I calculated the mean nearest-neighbour distance and surface energy for 9 films that contain arsenic with PET-OMat-S, using UPET, and put the results in the table below.

| crystal | crystal structure | film | mean nearest-neighbour distance (Å) | surface energy (J/m²) |
|---|---|---|---|---|
| Al3Sb2As(010) | Imm2 | 19.1 Å | 2.5554 | 0.5 |
| B3AsP2(11-20) | P3m1 | 4.9 Å | 1.9422 | 1.7 |
| Al2AsP(110) | Pmn2_1 | 6.8 Å | 2.3482 | 0.7 |
| CoAs2(010) | P2_1/c | 5.8 Å | 2.2985 | 1.1 |
| Al5As3P2(100) | Imm2 | 5.9 Å | 2.3923 | 0.8 |
| InAs(110) | zinc blende | 8.7 Å | 2.6631 | 0.4 |
| Ga4SbAsP2(11-20) | R3m | 10.2 Å | 2.4224 | 0.5 |
| CdPbAsP(010) | Cc | 12.9 Å | 2.6196 | 0.4 |
| MoAs(001) | Pnma | 12.8 Å | 2.5437 | 1.7 |

The mean nearest-neighbour distance ranges from 1.9422 Å for B3AsP2(11-20) up to 2.6631 Å for InAs(110). Broadly, the crystals with a larger mean nearest-neighbour distance are the ones with a lower surface energy, though there are exceptions. MoAs(001) and Al2AsP(110) go against it. The mean nearest-neighbour distance of MoAs(001) is larger than that of Al2AsP(110) (2.5437 Å and 2.3482 Å), but the surface energy of MoAs(001) is higher: 1.7 J/m² compared with 0.7 J/m². With 2.5554 Å and 2.5437 Å, Al3Sb2As(010) and MoAs(001) are almost level in mean nearest-neighbour distance. Their surface energy is another matter: 0.5 J/m² against 1.7 J/m².